For 6 crystals that contain fluorine, volumes per atom were computed with PBE+SOC, using the unnamed plane-wave code, and are collected below. The mean atomic mass follows from the formula alone and is not an output of the runs.

| crystal | structure | volume per atom (Å³) | mean atomic mass (u) |
|---|---|---|---|
| TlF | rock salt | 22.87 | 111.7 |
| PbF2 | fluorite | 18.00 | 81.7 |
| InF | zinc blende | 27.12 | 66.9 |
| BaF2 | CdI2 type | 27.82 | 58.4 |
| BaF2 | fluorite | 20.31 | 58.4 |
| CdF2 | fluorite | 13.72 | 50.1 |

BaF2 (CdI2 type) has the largest volume per atom of the set, 27.82 Å³, while the smallest volume per atom is that of CdF2, 13.72 Å³. Plotted against each other, volume per atom and mean atomic mass scatter without a clear trend in this set.